**Crystals that contain hydrogen: effective hole mass and minimum direct gap**

This page collects calculated values of effective hole mass and minimum direct gap for 10 crystals that contain hydrogen. All calculations were carried out in VASP with mBJ. All calculations start from structures relaxed with r2SCAN.

```
crystal    structure  hole mass (mₑ)  minimum direct gap (eV)
SnH5CI3N2       Amm2            0.14                      1.2
Y2H2C          I-4m2            0.50                      2.1
Lu2H2C         I-4m2            0.59                      2.3
Sc2H2C         I-4m2            0.65                      2.0
La2H2C         I-4m2            0.78                      1.5
CaMgHN         I-4m2            1.08                      2.8
Zn2PHS5          P-1            1.56                      3.2
Rb2CaH4       I4/mmm            3.09                      5.3
YGe3H3O6         R3m            3.11                      3.1
LuGe3H3O6        R3m            3.65                      3.2
```

The effective hole masses and minimum direct gaps broadly follow each other: where the effective hole mass is larger, the minimum direct gap is mostly larger too. La2H2C and Y2H2C run counter to this tendency. La2H2C has the larger effective hole mass of the two, 0.78 mₑ against 0.50 mₑ, but a smaller minimum direct gap, 1.5 eV against 2.1 eV. Among the crystals listed, Rb2CaH4 has the largest minimum direct gap, at 5.3 eV, while SnH5CI3N2 has the smallest, at 1.2 eV. Of the crystals in the table, 5 contain carbon. Their mean minimum direct gap is 1.8 eV, while that of the rest is 3.5 eV. Going down the group, the minimum direct gap rises at some steps and falls at others (Sc2H2C 2.0 eV, Y2H2C 2.1 eV, La2H2C 1.5 eV).